**Effective electron mass, effective hole mass, mean nearest-neighbour distance and minimum direct gap of crystals of three elements**

The effective electron mass, effective hole mass, mean nearest-neighbour distance and minimum direct gap listed here for 7 crystals of three elements are calculated values. We obtained them with PW91 in GPAW 26.7.0.

| crystal | structure | electron mass (mₑ) | hole mass (mₑ) | mean nearest-neighbour distance (Å) | minimum direct gap (eV) |
|---|---|---|---|---|---|
| CsPbBr3 | cubic perovskite | 0.2 | 0.172 | 3.248 | 1.7 |
| AlIn2P3 | I-4m2 | 0.1 | 0.199 | 2.484 | 1.1 |
| Al3SbAs2 | I-4m2 | 0.1 | 0.202 | 2.530 | 1.1 |
| AlGa3P4 | Amm2 | 0.2 | 0.226 | 2.389 | 1.6 |
| ZrSiC2 | P6_3mc | 0.2 | 0.242 | 1.963 | 0.7 |
| Zn3CdO4 | Amm2 | 0.1 | 0.249 | 2.003 | 0.4 |
| HfSiC2 | P6_3mc | 0.3 | 0.411 | 1.961 | 1.1 |

CsPbBr3 has the largest mean nearest-neighbour distance in the table, at 3.248 Å. The smallest mean nearest-neighbour distance belongs to HfSiC2, at 1.961 Å. As a rule, the mean nearest-neighbour distance is smaller where the effective hole mass is larger. This is a tendency, not a strict law. Al3SbAs2 and AlIn2P3 go against this tendency. Al3SbAs2 has the larger effective hole mass of the two (0.202 mₑ against 0.199 mₑ), yet its mean nearest-neighbour distance (2.530 Å) is larger than that of AlIn2P3 (2.484 Å).